Using UPET 0.3.1 with PET-OMat-S, I calculated the elastic constant C11, elastic constant C33, Young's modulus and elastic constant C13 of 18 crystals of three elements, and these are the values.

```
crystal            C11 (GPa)  C33 (GPa)  Young's modulus (GPa)  C13 (GPa)
Si3SnC4 (P3m1)        366.30      443.2                 333.27      58.29
NbRu6Mo (P4/mmm)      375.57      371.9                 328.46     216.70
Co9Ni2Pt (P4/mmm)     234.36      223.3                 242.00     117.27
Mn2NiO3 (P-3m1)       263.07      261.9                 193.66      98.44
ZrHfSn (P-62m)        181.84      133.7                 131.00      88.17
Al2Ni7Sn2 (P-6m2)     237.84      261.0                 112.94      70.24
Si12Sn3C (P3m1)       138.32      167.6                 112.09      36.71
CaRh2O6 (P-31m)       200.97       84.1                 109.12      55.78
CrRuN2 (P3m1)         231.22      378.2                  95.20     179.50
LaGdH6 (R-3m)         163.67      190.3                  91.74      20.77
GaIn2P3 (P3m1)        112.29      128.8                  87.78      32.40
MgSiP2 (I-42d)        116.41       75.0                  85.97      58.60
CoCu5Sn6 (P-3m1)      111.43      111.8                  79.25      51.83
Si4Ge3Sn5 (P3m1)       91.02      111.6                  76.57      24.88
In4AuPd (P4/mmm)       88.58       84.7                  65.44      42.51
CdPbP2 (I-42d)         64.33       65.5                  55.23      39.47
Al2SbAs (P4/mmm)       84.62      134.2                  51.37      23.04
Li2FeTe2 (P-4m2)       51.45       35.5                  30.08      15.98
```

At the top of the range in elastic constant C11 is NbRu6Mo with 375.57 GPa, at the bottom Li2FeTe2 with 51.45 GPa. Most crystals with a higher elastic constant C11 also have a higher Young's modulus. This does not hold for CrRuN2 and ZrHfSn. With 231.22 GPa against 181.84 GPa, CrRuN2 has the higher elastic constant C11, yet its Young's modulus is lower: 95.20 GPa against 131.00 GPa. Taking the 3 crystals that contain phosphorus separately, I get a mean elastic constant C11 of 97.68 GPa. The other crystals average 188.02 GPa. With an elastic constant C11 of 234.36 GPa for Co9Ni2Pt and 231.22 GPa for CrRuN2, the two are close, yet the Young's modulus differs clearly: 242.00 GPa against 95.20 GPa.